We collect here the density of states near the Fermi level and degree of spin polarisation near the Fermi level of 10 crystals of three elements. Each value was computed with PBE using CP2K. The geometries used here come from an earlier relaxation with PBEsol.

```json
[
  {"crystal": "SrCo2As2", "structure": "I4/mmm", "DOS within 0.2 eV of the Fermi level (states/eV per atom)": 0.7, "degree of spin polarisation (%)": 28},
  {"crystal": "Co2SO", "structure": "P3m1", "DOS within 0.2 eV of the Fermi level (states/eV per atom)": 0.8, "degree of spin polarisation (%)": 8},
  {"crystal": "TaCrC2", "structure": "P4/mmm", "DOS within 0.2 eV of the Fermi level (states/eV per atom)": 0.4, "degree of spin polarisation (%)": 42},
  {"crystal": "CrMoSi2", "structure": "P2_1", "DOS within 0.2 eV of the Fermi level (states/eV per atom)": 0.7, "degree of spin polarisation (%)": 14},
  {"crystal": "VBO3", "structure": "R-3c", "DOS within 0.2 eV of the Fermi level (states/eV per atom)": 0.3, "degree of spin polarisation (%)": 100},
  {"crystal": "Mn2Au3Rh3", "structure": "P-4m2", "DOS within 0.2 eV of the Fermi level (states/eV per atom)": 1.0, "degree of spin polarisation (%)": 31},
  {"crystal": "AlNi6Pt", "structure": "P4/mmm", "DOS within 0.2 eV of the Fermi level (states/eV per atom)": 1.4, "degree of spin polarisation (%)": 59},
  {"crystal": "CrPtSb2", "structure": "P-3m1", "DOS within 0.2 eV of the Fermi level (states/eV per atom)": 0.6, "degree of spin polarisation (%)": 2},
  {"crystal": "AlFe2B2", "structure": "Cmmm", "DOS within 0.2 eV of the Fermi level (states/eV per atom)": 0.3, "degree of spin polarisation (%)": 5},
  {"crystal": "CrMoN2", "structure": "R-3m", "DOS within 0.2 eV of the Fermi level (states/eV per atom)": 0.5, "degree of spin polarisation (%)": 37}
]
```

The degree of spin polarisation near the Fermi level varies without a clear dependence on the density of states near the Fermi level. The degree of spin polarisation near the Fermi level ranges from 2 % for CrPtSb2 to 100 % for VBO3.